Calculated band gaps for crystals that contain sulfur

For 10 crystals that contain sulfur, the table reports the band gaps. These are calculated values: VASP was used with PBEsol throughout. Unlike the other columns, the mean atomic mass was not calculated but taken from the formula of each crystal.

```
crystal            mean atomic mass (u)  band gap (eV)
Mo6PbS8 (R-3)                      69.3           0.00
Sn6Te3Se2S (C2/m)                 107.1           0.00
Cr2NiS4 (C2/m)                     41.6           0.00
FeNi3S8 (R-3)                      40.7           0.00
GeSnTeS (R3m)                      87.8           0.18
Hf4SeS7 (R3m)                      84.8           0.32
GeSnTe2S2 (C2)                     85.1           0.40
Sr3SiS (P3m1)                      64.6           0.52
CdS (P3m1)                         72.2           1.02
Al2In2SeS5 (C2)                    52.3           1.16
```

The mean atomic mass does not follow the band gap in any clear way here.